Density and volume per atom in crystals of three elements

Here we compare density and volume per atom for 10 crystals of three elements. The values come from calculations with PBE, run in VASP. The calculations do not give the mean atomic mass. It follows directly from the formula.

```
crystal   structure  mean atomic mass (u)  density (g/cm³)  volume per atom (Å³)
HfBiH2        P-6m2                    97            11.22                 14.41
NaTiPt2      P4/mmm                   115            10.96                 17.46
WB4C          F-43m                    40             8.64                  7.66
SnBi2O5       I-4m2                    77             8.34                 15.35
PbB3Sb         P4mm                    72             7.09                 16.92
Zr3SiO8       Pm-3m                    36             5.67                 10.48
Zn2CdSe3      P-4m2                    80             5.67                 23.43
SiPb2C13         P1                    37             5.47                 11.36
Ag3SnSe      P6/mmm                   104             5.44                 31.82
Be2CdS       P6/mmm                    41             3.41                 19.78
```

The largest volume per atom belongs to Ag3SnSe (31.82 Å³). The smallest volume per atom belongs to WB4C (7.66 Å³). In most cases, the mean atomic mass is higher when the volume per atom is larger. This is a tendency, not a law. Be2CdS goes against this. Its volume per atom is larger than that of HfBiH2, 19.78 Å³ against 14.41 Å³. Yet its mean atomic mass is lower: 41 u against 97 u. Zn2CdSe3 and NaTiPt2 also break the pattern. Zn2CdSe3 has the larger volume per atom, 23.43 Å³ against 17.46 Å³. Yet its mean atomic mass is lower: 80 u against 115 u.